Band gap and effective electron mass for a set of crystals that contain indium

This table contains band gap and effective electron mass of 8 crystals that contain indium. The values come from PBE calculations run in GPAW. The crystal structures were relaxed with PBEsol beforehand.

| crystal | band gap (eV) | electron mass (mₑ) |
|---|---|---|
| AlGaIn2N4 (Cm) | 0.70 | 0.1 |
| InBN2 (P3m1) | 0.81 | 0.2 |
| AlGa6InO12 (P1) | 2.21 | 0.2 |
| AlGa2InP4 (Amm2) | 1.18 | 0.3 |
| YGa2InO6 (R3) | 2.56 | 0.3 |
| YInH6O6 (P-6) | 3.11 | 0.4 |
| AlGaIn2O6 (Imm2) | 2.21 | 0.4 |
| ScGa2InB4N8 (C2) | 2.58 | 0.5 |

The data show a tendency for effective electron mass to increase with band gap: entries with a larger band gap mostly have a larger effective electron mass. Compared with AlGa2InP4, AlGa6InO12 has a larger band gap (2.21 eV against 1.18 eV) but a smaller effective electron mass (0.2 mₑ against 0.3 mₑ), contrary to the tendency. Separating the 4 crystals that contain oxygen from the others gives mean band gaps of 2.52 eV and 1.32 eV, respectively.

Known tendency of PBE: band gaps below the measured ones. These calculations do not show whether all of these crystals can be made. Some of them exist only on paper.